Crystals of three elements compared by formation energy, volume per atom and density of states near the Fermi level

Here we compare 14 crystals of three elements by their formation energy, volume per atom and density of states near the Fermi level. All values come from calculations with optB86b-vdW in VASP.

| crystal | structure | formation energy (eV/atom) | volume per atom (Å³) | DOS within 0.2 eV of the Fermi level (states/eV per atom) |
|---|---|---|---|---|
| TiTa2N3 | Amm2 | -1.433 | 10.48 | 0.51 |
| VNi2Si | Heusler | -0.370 | 11.43 | 0.85 |
| AlNiCu2 | P4/mmm | -0.290 | 11.82 | 0.46 |
| Co2NiSn | P4/mmm | 0.008 | 12.66 | 1.35 |
| NiMoGe | I4mm | 0.015 | 13.47 | 0.64 |
| InNi4Ge3 | Im-3m | -0.051 | 13.56 | 0.51 |
| Ni2IrSi6 | Immm | -0.410 | 13.99 | 0.17 |
| Ta2VSi6 | Fmmm | -0.365 | 14.14 | 0.34 |
| MoSiGe | I4mm | -0.293 | 14.33 | 0.13 |
| Li2InIr | F-43m | -0.264 | 15.51 | 0.32 |
| ZrVW | Imma | -0.087 | 17.29 | 1.18 |
| ThAl2Au2 | P4/nmm | -0.730 | 20.07 | 0.41 |
| Y3GaO | Pm-3m | -1.554 | 20.33 | 0.54 |
| CoNiSn8 | C222 | -0.125 | 22.49 | 0.54 |

The data give no clear link between the volume per atom and the density of states near the Fermi level. The smallest volume per atom belongs to TiTa2N3 (10.48 Å³), the largest volume per atom to CoNiSn8 (22.49 Å³).